The table below covers 7 crystals of space group R3m that contain carbon. Its columns give the density, mean nearest-neighbour distance and minimum direct gap. None of these values was measured. They come from r2SCAN calculations in the unnamed plane-wave code. The column for mean atomic mass needs no calculation. The formula gives it directly.

<table>
<tr><th>crystal</th><th>density (g/cm³)</th><th>mean nearest-neighbour distance (Å)</th><th>mean atomic mass (u)</th><th>minimum direct gap (eV)</th></tr>
<tr><td>SnC</td><td>6.754</td><td>2.184</td><td>65</td><td>1.0</td></tr>
<tr><td>HfC</td><td>10.043</td><td>2.162</td><td>95</td><td>1.0</td></tr>
<tr><td>TiZnTeC</td><td>5.332</td><td>2.128</td><td>63</td><td>0.5</td></tr>
<tr><td>HfSiC2</td><td>7.304</td><td>1.966</td><td>58</td><td>1.6</td></tr>
<tr><td>Si7SnC8</td><td>3.880</td><td>1.893</td><td>26</td><td>2.4</td></tr>
<tr><td>CaPCN</td><td>2.020</td><td>1.663</td><td>24</td><td>2.2</td></tr>
<tr><td>CuCSN</td><td>2.978</td><td>1.469</td><td>30</td><td>2.8</td></tr>
</table>

In most cases a higher mean atomic mass goes with a higher density. The tendency does not always hold. For SnC the mean atomic mass is 65 u, for HfSiC2 it is 58 u. The density of SnC is 6.754 g/cm³, which is lower than the 7.304 g/cm³ of HfSiC2.

Look at the volume per atom: 16.1 Å³ for SnC and 13.1 Å³ for HfSiC2. The atoms of SnC are heavier, but they are spread over more room. Since density is mean atomic mass divided by volume per atom, SnC comes out less dense. The density spans a range from 2.020 g/cm³ for CaPCN to 10.043 g/cm³ for HfC.